**Table of shear modulus and density for crystals of space group Cm**

For 11 crystals of space group Cm I give here the shear modulus and density. The values come from my own calculations with PET-OMAD-S, run in UPET 0.3.1.

| crystal | shear modulus (GPa) | density (g/cm³) |
|---|---|---|
| Zr2HfN3 | 146 | 9.614 |
| Nb2MoSi4Ge2 | 115 | 6.839 |
| HfTiC2 | 160 | 9.332 |
| Mg5CdTe3Se2S | 12 | 3.824 |
| AlGa3SbAs3 | 35 | 5.006 |
| Ge9Pb | 31 | 5.863 |
| AlInSbP | 24 | 4.561 |
| V2W2BC3 | 126 | 11.501 |
| Mg2CdHg3S6 | 16 | 5.456 |
| Si2SnC | 44 | 4.447 |
| Al2B3P4N | 26 | 2.439 |

Where one crystal has a higher density than another, its shear modulus is usually higher too. Mg2CdHg3S6 has a higher density than Si2SnC (5.456 g/cm³ against 4.447 g/cm³), yet its shear modulus is lower: 16 GPa against 44 GPa.

The density ranges from 2.439 g/cm³ for Al2B3P4N to 11.501 g/cm³ for V2W2BC3. A mean density of 4.002 g/cm³ for the 3 crystals that contain aluminium stands against a mean of 7.110 g/cm³ for all others.